Calculated band gaps of crystals that contain indium

Calculated values (AM05, VASP 6.6.1) of the band gaps are listed for 17 crystals that contain indium. Before these calculations, the structures had been relaxed with PBEsol. Unlike the other columns, the mean atomic mass is not a result of the calculations but of the formula.

| crystal | structure | mean atomic mass (u) | band gap (eV) |
|---|---|---|---|
| In4Ni5Cu2Ag2Pd3 | Cm | 88.4 | 0.000 |
| GaInSbAs | P3m1 | 95.3 | 0.000 |
| Al2Ga2InN5 | R3m | 37.8 | 1.476 |
| ScInGeSe4 | I-4m2 | 78.3 | 0.000 |
| AlGaIn2SbAs3 | Amm2 | 84.1 | 0.000 |
| Ga3In2P5 | R3m | 59.4 | 0.849 |
| Al3InN4 | I4/mmm | 31.5 | 2.274 |
| AlInB2P4 | Amm2 | 35.9 | 0.333 |
| AlGaIn4Sb2As4 | C2 | 91.6 | 0.000 |
| In6Se7 | P2_1/m | 95.5 | 0.000 |
| ScIn4SbAs5N | P3m1 | 84.6 | 0.000 |
| Sc3Al2InN6 | C2/m | 32.3 | 0.746 |
| AlGa2InO6 | Cm | 37.7 | 2.276 |
| Ga4InAs2P3 | R3m | 63.6 | 0.819 |
| Al2GaInN4 | P3m1 | 36.8 | 0.965 |
| ScAlGa4In2O12 | P1 | 38.6 | 2.227 |
| Sc3InN4 | I4/mmm | 38.2 | 0.523 |

Crystals with a higher mean atomic mass mostly have a smaller band gap. ScAlGa4In2O12 and AlInB2P4 go against this. ScAlGa4In2O12 has the higher mean atomic mass (38.6 u against 35.9 u), yet its band gap is larger: 2.227 eV against 0.333 eV. As a rule, AM05 gives band gaps that are smaller than measured ones.